# Crystals that contain manganese: elastic constant C44, bulk modulus, Young's modulus and Poisson's ratio

The table gives calculated values of the elastic constant C44, bulk modulus, Young's modulus and Poisson's ratio for 17 crystals that contain manganese. The calculations were done in MACE with MACE-MPA-0.

```
crystal     structure  C44 (GPa)  bulk modulus (GPa)  Young's modulus (GPa)  Poisson's ratio
Mn6Hg2CN       P4/mmm      86.38              119.47                 183.67             0.24
Mn6ZnHgCN      P4/mmm      79.12              129.77                 188.98             0.26
MnCo6Pt         Fm-3m     132.02              169.83                 244.44             0.26
MnCdCoSi         P4mm      74.50              110.92                 154.78             0.27
MnCo2Si       Heusler     159.16              194.23                 266.65             0.27
MnAlFeNi        F-43m     139.69              157.16                 200.71             0.29
Mn2FeSb         F-43m     104.75              121.03                 149.10             0.29
MnFe2Co         P-6m2      51.97              152.44                 175.45             0.31
MnZn4Ni3       P4/mmm     107.98              131.01                 146.56             0.31
Mn2AlGaIn2       P4mm      17.36               64.29                  69.70             0.32
Mn2W         P6_3/mmc      89.73              227.08                 239.09             0.32
MnCd2Cu        P4/mmm      58.22               80.79                  83.36             0.33
MnFePt6        P4/mmm     110.16              237.74                 242.52             0.33
MnFe2Co          R-3m      48.73              135.69                 127.69             0.34
MnCo2Sb       Heusler      96.83              164.89                 150.50             0.35
MnIn2AgS4       I-42m      15.19               47.04                  33.99             0.38
MnCoCuPb        F-43m      51.08              122.29                  67.13             0.41
```

MnCo2Si has the highest Young's modulus in the table (266.65 GPa), while the lowest Young's modulus belongs to MnIn2AgS4 (33.99 GPa). When the crystals are compared, those with a higher elastic constant C44 usually also show a higher Young's modulus, though there may be exceptions.

MnZn4Ni3 and Mn6ZnHgCN go against this tendency. MnZn4Ni3 has the higher elastic constant C44 of the two (107.98 GPa against 79.12 GPa), but its Young's modulus (146.56 GPa) is lower than that of Mn6ZnHgCN (188.98 GPa). MnFe2Co (P-6m2) and MnCoCuPb have nearly the same elastic constant C44 (51.97 GPa and 51.08 GPa), but their Young's modulus is clearly different, 175.45 GPa for MnFe2Co (P-6m2) and 67.13 GPa for MnCoCuPb.